### Data on density of states near the Fermi level and maximum atomic spin moment for point defects in crystals that contain cobalt

Values of density of states near the Fermi level and maximum atomic spin moment are given for 11 point defects in crystals that contain cobalt. All were calculated with LDA in GPAW 26.7.0.

<table>
<tr><th>crystal</th><th>crystal structure</th><th>defect</th><th>DOS within 0.4 eV of the Fermi level (states/eV per atom)</th><th>max. spin moment of an atom (μB)</th></tr>
<tr><td>Al2CoCu</td><td>P4/mmm</td><td>Co-on-Al antisite, cell of 32 atoms</td><td>0.52</td><td>0.9</td></tr>
<tr><td>MnCo2Si</td><td>Heusler</td><td>12.5% Fe</td><td>0.55</td><td>2.7</td></tr>
<tr><td>In2CoNi</td><td>P4/mmm</td><td>12.5% Al</td><td>0.62</td><td>0.5</td></tr>
<tr><td>Ti4Co7Ge6</td><td>Im-3m</td><td>Co-on-Ti antisite, cell of 34 atoms</td><td>0.69</td><td>0.8</td></tr>
<tr><td>CrCo2Si</td><td>Heusler</td><td>Co vacancy, cell of 31 atoms</td><td>0.84</td><td>1.9</td></tr>
<tr><td>HfMnCoNi</td><td>F-43m</td><td>25% Fe</td><td>0.89</td><td>2.9</td></tr>
<tr><td>TiCo2Sn</td><td>Heusler</td><td>25% Mo</td><td>0.95</td><td>0.8</td></tr>
<tr><td>Co2Pd</td><td>CdI2 type</td><td>Ga-doped, cell of 27 atoms</td><td>1.03</td><td>1.7</td></tr>
<tr><td>CoNiCu</td><td>P3m1</td><td>Co-on-Cu antisite, cell of 27 atoms</td><td>1.10</td><td>1.5</td></tr>
<tr><td>FeCo7</td><td>P4/mmm</td><td>14.3% Au</td><td>1.31</td><td>2.2</td></tr>
<tr><td>CoIrRu</td><td>P3m1</td><td>Ir vacancy, cell of 26 atoms</td><td>1.34</td><td>1.1</td></tr>
</table>

Sorting the entries by maximum atomic spin moment does not bring the density of states near the Fermi level into any clear order.